### Table of distance to the site's neighbours, maximum gap near the Fermi level and change in volume per atom for zinc-doped crystals that contain oxygen

Each of the 7 zinc-doped crystals that contain oxygen in this table has its distance to the site's neighbours, maximum gap near the Fermi level and change in volume per atom given, calculated with PBE in VASP 6.6.1.

\begin{tabular}{lrrrrr}
\hline
crystal & crystal structure & defect & mean distance to neighbours (Å) & max. gap near the Fermi level (eV) & change in volume (\%) \\
\hline
Na2TaNbO6 & R3 & Zn-doped, cell of 30 atoms & 2.379 & 2.56 & -1.948 \\
NaLiNb2O6 & R3 & Zn-doped, cell of 40 atoms & 2.229 & 2.77 & -2.099 \\
HfAl2CdO6 & P-3m1 & Zn-doped, cell of 40 atoms & 2.196 & 1.80 & -1.661 \\
GaInCu2O4 & P-3m1 & Zn-doped, cell of 32 atoms & 2.174 & 0.47 & 0.926 \\
Li2Al3AgO6 & C2/m & Zn-doped, cell of 36 atoms & 2.107 & 2.32 & 2.889 \\
Al2Ga2SiO8 & Cm & Zn-doped, cell of 26 atoms & 2.087 & 2.98 & 2.823 \\
InCu7O4 & C2/m & Zn-doped, cell of 24 atoms & 1.981 & 0.46 & 0.233 \\
\hline
\end{tabular}

The distance to the site's neighbours ranges from 1.981 Å for Zn-doped InCu7O4 up to 2.379 Å for Zn-doped Na2TaNbO6. Crystals with a larger distance to the site's neighbours mostly have a smaller change in volume per atom. Zn-doped Li2Al3AgO6 and Zn-doped InCu7O4 go against this. Zn-doped Li2Al3AgO6 has the larger distance to the site's neighbours, 2.107 Å to 1.981 Å, while its change in volume per atom of 2.889 % is larger than the 0.233 % of Zn-doped InCu7O4.